Below are 7 crystals with the hcp structure with their lattice parameter a, minimum optical phonon frequency, maximum zone-centre phonon frequency without LO shift and Fermi velocity. We computed them with optB88-vdW, using SIESTA.

| crystal | a (Å) | min. optical phonon at Γ (cm⁻¹) | max. phonon at Γ, no LO shift (cm⁻¹) | mean Fermi velocity (×10⁵ m/s) |
|---|---|---|---|---|
| Fe | 2.462 | 249.81 | 399.14 | 3.7 |
| Ir | 2.759 | 106.50 | 192.40 | 5.1 |
| Al | 2.849 | 114.01 | 269.28 | 14.7 |
| Ag | 2.930 | 76.12 | 181.49 | 13.8 |
| Au | 2.937 | 40.36 | 143.99 | 13.0 |
| Mg | 3.174 | 143.18 | 254.10 | 10.7 |
| Tl | 3.633 | 32.84 | 86.55 | 10.4 |

The lattice parameter a is largest for Tl, with 3.633 Å, and smallest for Fe, with 2.462 Å. Where the lattice parameter a is larger, the maximum zone-centre phonon frequency without LO shift is usually lower. Mg and Ag break the trend. With 3.174 Å, the lattice parameter a of Mg is larger than the 2.930 Å of Ag. The maximum zone-centre phonon frequency without LO shift of Mg is higher, though: 254.10 cm⁻¹ against 181.49 cm⁻¹.